### Computed maximum atomic spin moment and gap between filled and empty levels for point defects in crystals that contain nitrogen

The table below collects the maximum atomic spin moment and gap between filled and empty levels for 11 point defects in crystals that contain nitrogen, computed with HSEsol in VASP 6.6.1. These calculations start from structures relaxed earlier with another method, namely PBE.

| crystal | crystal structure | defect | max. spin moment of an atom (μB) | gap between filled and empty levels (eV) |
|---|---|---|---|---|
| Ge3N4 | I-43d | C-doped, cell of 28 atoms | 0.4 | 2.27 |
| Ti3Sn3N8 | P-6 | 6.25% C | 0.3 | 1.54 |
| Si2GeN4 | Cc | Ge vacancy, cell of 27 atoms | 0.6 | 1.22 |
| YAl2GaN4 | P3m1 | N vacancy (next to 1 Al), cell of 31 atoms | 0.2 | 0.75 |
| AlN | wurtzite | Sn-doped, cell of 36 atoms | 0.2 | 0.52 |
| InN | wurtzite | Cd-doped, cell of 36 atoms | 0.2 | 0.14 |
| Zr3N4 | Fd-3m | Zr vacancy (4-fold site), cell of 27 atoms | 0.5 | 0.00 |
| Ge2SiN4 | R3m | Si vacancy (6-fold site), cell of 27 atoms | 0.5 | 0.00 |
| GaAlN2 | P3m1 | Cd-doped, cell of 32 atoms | 0.2 | 0.00 |
| ScGaN2 | R-3m | Ga vacancy, +1% biaxial strain in the (0001) plane, cell of 27 atoms | 0.3 | 0.00 |
| Al2GaIn3N6 | P3m1 | Si-doped, cell of 36 atoms | 0.2 | 0.00 |

If we take just the 3 crystals that contain germanium, their gap between filled and empty levels averages 1.16 eV, against 0.37 eV for the other crystals. Sorting these crystals by gap between filled and empty levels tells us nothing clear about their maximum atomic spin moment.